## Table of ionisation energy, minimum direct gap and electron affinity for films with (100) faces

The following table contains calculated values: the ionisation energy, minimum direct gap and electron affinity of 9 films with (100) faces, obtained with RPBE in VASP. The calculations use structures that had previously been relaxed with PBE.

```
crystal	crystal structure	film	ionisation energy (eV)	minimum direct gap (eV)	electron affinity (eV)
K2PdAs2(100)	Cmcm	13.2 Å	2.461	0.230	2.23
Pb6SeS5(100)	C2/m	19.2 Å	4.230	0.438	3.79
Si2GeC(100)	Pmn2_1	8.6 Å	4.667	0.783	4.26
BaZnPF(100)	P4/nmm	4.2 Å	3.965	1.258	2.71
Si5Ge(100)	I-4m2	7.8 Å, H-capped	4.686	1.274	3.41
AlIn2SbAs2(100)	Imm2	4.4 Å	5.026	1.351	3.67
LaCuSO(100)	P4/nmm	8.0 Å	3.852	1.826	2.15
HfO2(100)	P4_2/nmc	7.2 Å	5.688	3.806	1.94
Al2O3(100)	C2/m	17.4 Å	6.685	4.476	2.42
```

The minimum direct gap is largest for Al2O3(100), at 4.476 eV, and smallest for K2PdAs2(100), at 0.230 eV. On the whole, the crystals with the larger minimum direct gap are also those with the higher ionisation energy. Not every pair follows this pattern. For LaCuSO(100) the minimum direct gap is 1.826 eV and for Si2GeC(100) it is 0.783 eV, so LaCuSO(100) has the larger minimum direct gap, yet the ionisation energy of LaCuSO(100), 3.852 eV, is lower than the 4.667 eV of Si2GeC(100).